**Computed mean nearest-neighbour distance and surface energy for a set of films with (100) faces**

For 12 films with (100) faces, the mean nearest-neighbour distance and surface energy were calculated with MACE-MPA-0 using MACE, and the results are given below.

```
crystal         crystal structure    film  mean nearest-neighbour distance (Å)  surface energy (J/m²)
LuCoCuP2(100)               I-4m2   7.5 Å                                 2.33                  1.296
Ga3As2P(100)                I-4m2   4.0 Å                                 2.38                  0.556
NiCu2Ag(100)                I-4m2   7.4 Å                                 2.56                  1.241
Sr2ZrTiO6(100)               I4/m   5.6 Å                                 2.03                  0.760
Si3GeC2(100)                 Imm2   6.4 Å                                 1.95                  1.331
CoNiSiGe(100)                P2_1   4.6 Å                                 2.36                  1.027
Ga3In2As5(100)                 C2  13.8 Å                                 2.56                  0.706
ThHfSi2O8(100)              I-4m2   3.4 Å                                 1.74                  0.838
WMoSi4(100)                  C2/m  11.8 Å                                 2.58                  2.245
Fe2As(100)                 P4/nmm   5.4 Å                                 2.45                  1.371
Cd3TeSeS(100)                Imm2   6.6 Å                                 2.63                  0.256
ZrHfO4(100)                  P2_1   5.1 Å                                 2.05                  1.217
```

The surface energy ranges from 0.256 J/m² for Cd3TeSeS(100) to 2.245 J/m² for WMoSi4(100). The mean nearest-neighbour distance and the surface energy appear to be unrelated for the crystals listed here.